This exercise uses calculated data for 6 sheets that contain chromium. The table gives ionisation energy and maximum atomic spin moment, obtained with LDA in CP2K.

```
crystal          form  ionisation energy (eV)  max. spin moment of an atom (μB)
CrCl3    single layer                   6.478                              3.06
CrSBr        2 layers                   5.716                              3.14
CrBr3    single layer                   6.277                              3.17
CrI3     single layer                   5.772                              3.30
CrGeTe3  single layer                   5.160                              3.42
CrSiTe3  single layer                   5.189                              3.43
```

There is a general trend between the ionisation energy and the maximum atomic spin moment. It is not strict, but a higher ionisation energy mostly means a smaller maximum atomic spin moment. CrBr3 and CrSBr run against this tendency. Although CrBr3 has the higher ionisation energy (6.277 eV, compared with 5.716 eV for CrSBr), its maximum atomic spin moment of 3.17 μB is larger than the 3.14 μB of CrSBr.